A comparison of point defects in crystals that contain oxygen by maximum atomic spin moment and gap between filled and empty levels

For this report I calculated the maximum atomic spin moment and gap between filled and empty levels of 10 point defects in crystals that contain oxygen with r2SCAN+rVV10, using the unnamed code, and the results are collected in the table. For the geometry of each crystal I used structures relaxed earlier with PBEsol.

| crystal | crystal structure | defect | max. spin moment of an atom (μB) | gap between filled and empty levels (eV) |
|---|---|---|---|---|
| Fe2TeSO8F2 | C2 | Ni-doped, cell of 28 atoms | 3.91 | 0.92 |
| GaInO3 | Cm | Ga vacancy (4-fold site), cell of 29 atoms | 0.68 | 0.24 |
| MgZn4Cd3O8 | Cm | Zn vacancy (site 3 of 3), cell of 31 atoms | 0.36 | 0.00 |
| SrSc2ZrO6 | Pmc2_1 | Sc interstitial, cell of 41 atoms | 0.25 | 0.33 |
| V2Mn2O7 | C2/m | Mn interstitial, cell of 34 atoms | 3.87 | 0.06 |
| AlGaCu2O4 | C2/m | Cu vacancy, +2.4% biaxial strain in the (10-10) plane, cell of 31 atoms | 0.19 | 0.00 |
| Li2CrO4 | Cmcm | Li vacancy (6-fold site), cell of 27 atoms | 0.15 | 0.00 |
| NiSb2O4 | P4_2/mbc | Ni vacancy, cell of 27 atoms | 1.60 | 0.61 |
| KAgO | I4/mmm | Co-doped, cell of 36 atoms | 1.71 | 0.68 |
| HfTiO4 | C2/m | H interstitial, cell of 37 atoms | 0.45 | 0.34 |

Crystals with a larger maximum atomic spin moment mostly have a larger gap between filled and empty levels as well, though this is a tendency and not a strict rule. An example that breaks the pattern is the Mn interstitial in V2Mn2O7 compared with the H interstitial in HfTiO4. Its maximum atomic spin moment (3.87 μB) is larger than that of the H interstitial in HfTiO4 (0.45 μB), and still its gap between filled and empty levels (0.06 eV) is smaller than the 0.34 eV of the H interstitial in HfTiO4. I found that Ni-doped Fe2TeSO8F2 and the Mn interstitial in V2Mn2O7 are very close in maximum atomic spin moment, with 3.91 μB and 3.87 μB, while the gap between filled and empty levels is 0.92 eV for the first and 0.06 eV for the second.